Below are the density of states near the Fermi level and defect formation energy of 8 point defects in crystals that contain nitrogen, as calculated using r2SCAN in VASP.

| crystal | crystal structure | defect | DOS within 0.4 eV of the Fermi level (states/eV per atom) | defect formation energy (eV) |
|---|---|---|---|---|
| Ta5NbN6 | Pm | C interstitial, cell of 25 atoms | 0.15 | 3.074 |
| In8As5N3 | I-4m2 | N vacancy (site 1 of 2), cell of 31 atoms | 0.24 | 0.567 |
| Hf2CN | R-3m | C vacancy, cell of 27 atoms | 0.24 | 2.571 |
| HfMoCN | P3m1 | N-on-C antisite, cell of 36 atoms | 0.36 | −1.665 |
| ZrHfTi4N6 | C2/m | N vacancy (next to 1 Hf, 3 Ti and 2 Zr), cell of 23 atoms | 0.39 | 3.302 |
| Zr2HfTi3N6 | Cm | N vacancy (next to 1 Hf, 3 Ti and 2 Zr), cell of 35 atoms | 0.39 | 3.399 |
| MoN | P6_3mc | Mo vacancy (site 2 of 2), cell of 31 atoms | 0.40 | −0.037 |
| Hf4N3 | I4/mmm | N vacancy (site 2 of 2), cell of 34 atoms | 0.46 | 0.115 |

The density of states near the Fermi level ranges from 0.15 states/eV per atom for the C interstitial in Ta5NbN6 to 0.46 states/eV per atom for the N vacancy in Hf4N3. In this table there is no clear relationship between density of states near the Fermi level and defect formation energy. The 5 crystals that contain hafnium have a mean density of states near the Fermi level of 0.37 states/eV per atom, against 0.26 states/eV per atom for the remainder. Only neutral defects are considered. Their energies assume exchange of atoms with the pure elements.